The table lists the calculated change in volume per atom, substitution energy and distance to the site's neighbours of 14 iron-doped crystals, obtained with PBEsol in VASP 6.6.1.

| crystal | crystal structure | defect | change in volume (%) | substitution energy (eV) | mean distance to neighbours (Å) |
|---|---|---|---|---|---|
| MgZn3O4 | P3m1 | Fe-doped, cell of 32 atoms | 0.360 | 1.46 | 1.958 |
| MgZn2O3 | P6_3mc | Fe-doped, cell of 36 atoms | 0.306 | 1.50 | 1.963 |
| YCo2Ge2 | I4/mmm | Fe-doped, cell of 25 atoms | 0.144 | 0.23 | 2.295 |
| CaNi4Si2Pb | P-6m2 | Fe-doped, cell of 32 atoms | 0.003 | 0.92 | 2.401 |
| CrAlCo2 | Heusler | Fe-doped, cell of 32 atoms | −0.073 | −0.40 | 2.442 |
| MnCoTe | half-Heusler | Fe-doped, cell of 24 atoms | −0.172 | 0.32 | 2.495 |
| Ba2TiSnO6 | Fm-3m | Fe-doped, cell of 40 atoms | −0.373 | 6.94 | 1.960 |
| AgGaS2 | I-42d | Fe-doped, cell of 32 atoms | −0.494 | 1.45 | 2.248 |
| Ba2ZrTiO6 | Fm-3m | Fe-doped, cell of 40 atoms | −0.605 | 6.51 | 1.971 |
| InAs | R-3m | Fe-doped, +0.8% biaxial strain in the (111) plane, cell of 32 atoms | −0.638 | 0.30 | 2.355 |
| AlGa4InP6 | P3m1 | Fe-doped, cell of 36 atoms | −0.779 | 1.72 | 2.262 |
| TiMoN2 | P6_3/mmc | Fe-doped, cell of 32 atoms | −1.103 | 2.54 | 2.131 |
| Pt2Si | I4/mmm | Fe-doped, cell of 24 atoms | −1.869 | 0.60 | 2.627 |
| TiH2 | fluorite | Fe-doped, cell of 24 atoms | −3.624 | 1.85 | 1.764 |

Crystals with a higher substitution energy generally have a smaller distance to the site's neighbours. Although the substitution energy of Fe-doped TiMoN2 is higher than that of Fe-doped MgZn3O4 (2.54 eV against 1.46 eV), its distance to the site's neighbours is larger (2.131 Å against 1.958 Å). The 4 crystals that contain titanium have a mean substitution energy of 4.46 eV, the others one of 0.81 eV. The defects are neutral, and their energies refer to atoms exchanged with the pure elements.